# Calculated net spin moment per atom and band gap of crystals that contain vanadium

In this example, 8 crystals that contain vanadium are compared. Their net spin moment per atom and band gap were calculated with PBE, using CP2K 2026.2. Before these calculations, the crystal structures had been relaxed with r2SCAN. Unlike the other values, the mean atomic mass is not a calculated result. It is taken from the formula.

| crystal | net moment per atom (μB) | band gap (eV) | mean atomic mass (u) |
|---|---|---|---|
| ZrTi2VO8 (Cm) | 0.08 | 0.42 | 30.49 |
| HfVO4 (P-4m2) | 0.17 | 0.00 | 48.90 |
| NaV2O5 (Cmcm) | 0.12 | 0.39 | 25.61 |
| Na2VO3 (Cmc2_1) | 0.17 | 0.58 | 24.15 |
| NaV2O5 (Pmmn) | 0.12 | 0.37 | 25.61 |
| HfTi2VO8 (Cm) | 0.08 | 0.44 | 37.76 |
| VCrO4 (Cmcm) | 0.50 | 0.78 | 27.82 |
| V2Mn2O7 (C2/m) | 0.91 | 0.23 | 29.43 |

In this table, mean atomic mass and net spin moment per atom are not related in any clear way. It should be remembered that PBE usually gives band gaps that are smaller than the measured values.